**Calculated formation energies of crystals with the Heusler structure**

We calculated the formation energies of 8 crystals with the Heusler structure with RPA@r2SCAN. The calculations were run in VASP. The results are in the table. The relaxation of the structures was done beforehand, with r2SCAN. Unlike the other columns, the mean atomic mass is not calculated. It is taken from the formula.

| crystal | mean atomic mass (u) | formation energy (eV/atom) |
|---|---|---|
| TiTa2W | 148.40 | 0.01 |
| CuPd2Sn | 98.77 | −0.49 |
| InCuPd2 | 97.80 | −0.48 |
| NiPd2Sn | 97.56 | −0.41 |
| CuPd2Ge | 87.25 | −0.37 |
| Al2CoIr | 76.28 | −0.76 |
| AlGaRh2 | 75.63 | −0.91 |
| NaLi2Sb | 39.66 | −0.71 |

The formation energy is highest for TiTa2W, at 0.01 eV/atom. It is lowest for AlGaRh2, at −0.91 eV/atom. There is a trend in the table. Crystals with a higher mean atomic mass tend to have a higher formation energy. Compare CuPd2Sn with CuPd2Ge. The mean atomic mass is higher for CuPd2Sn (98.77 u) than for CuPd2Ge (87.25 u). But the formation energy of CuPd2Sn (−0.49 eV/atom) is lower than that of CuPd2Ge (−0.37 eV/atom).